VASP was used to calculate the formation energy, mean nearest-neighbour distance and band gap of 12 crystals of space group Cm with HSE06, and the results were entered in the table.

| crystal | formation energy (eV/atom) | mean nearest-neighbour distance (Å) | band gap (eV) |
|---|---|---|---|
| LaLu3Y2O9 | -3.650 | 2.2338 | 5.433 |
| MgTaVO6 | -2.718 | 1.8052 | 4.025 |
| MgVSbO6 | -2.065 | 1.8292 | 3.526 |
| Mg4TeS3 | -1.376 | 2.4921 | 2.808 |
| Na4TiZn2SnSe6S2 | -0.979 | 2.5214 | 1.627 |
| AlGa3Te2S4 | -0.757 | 2.3455 | 3.016 |
| Ag2HgSiTe3O | -0.437 | 2.2920 | 1.066 |
| GaAgHg2Se3S | -0.435 | 2.4516 | 0.734 |
| Ge2Bi2Se5 | -0.256 | 2.6418 | 0.653 |
| Ge2Bi2S5 | -0.217 | 2.4978 | 1.014 |
| Ge2Bi2Te5 | -0.109 | 2.8404 | 0.405 |
| B2SbAs | 0.163 | 2.1170 | 1.297 |

Crystals with a higher formation energy tended to have a smaller band gap. Not every crystal followed this tendency. B2SbAs, with a formation energy of 0.163 eV/atom, had a higher formation energy than GaAgHg2Se3S (-0.435 eV/atom), yet its band gap of 1.297 eV was larger than the 0.734 eV of GaAgHg2Se3S. The 4 crystals that contain oxygen had a mean band gap of 3.513 eV, the others a mean of 1.444 eV. The band gap decreased at every step along Ge2Bi2S5 1.014 eV, Ge2Bi2Se5 0.653 eV, Ge2Bi2Te5 0.405 eV, in which only one element changed, moving down its group.

Calculations of this kind did not show whether all of these crystals can be made, and some of them exist only on paper.